The table reports mean nearest-neighbour distance and band gap for 12 sheets that contain indium. These values were not measured but calculated, with PBE in the unnamed plane-wave code.

| crystal | mean nearest-neighbour distance (Å) | band gap (eV) |
|---|---|---|
| In2SnTe4 | 3.00 | 0.00 |
| In2Te3 | 2.96 | 0.00 |
| In2TeSe | 2.78 | 1.15 |
| In2Sb2Te3SeS2 | 2.78 | 0.00 |
| GaInTe3 | 2.75 | 0.16 |
| GaInSe2 | 2.59 | 1.38 |
| InCl3 | 2.56 | 3.74 |
| GaInSe3 | 2.52 | 0.42 |
| GaInS3 | 2.38 | 0.92 |
| Cr2InFeI4O4 | 2.28 | 0.00 |
| Cr3InCl4O4 | 2.14 | 0.88 |
| Cr2InFeO4F4 | 2.01 | 0.00 |

The mean nearest-neighbour distance and the band gap do not appear to be related in any systematic way here. Despite almost equal mean nearest-neighbour distances, 2.59 Å for GaInSe2 and 2.56 Å for InCl3, the two differ markedly in band gap: 1.38 eV against 3.74 eV.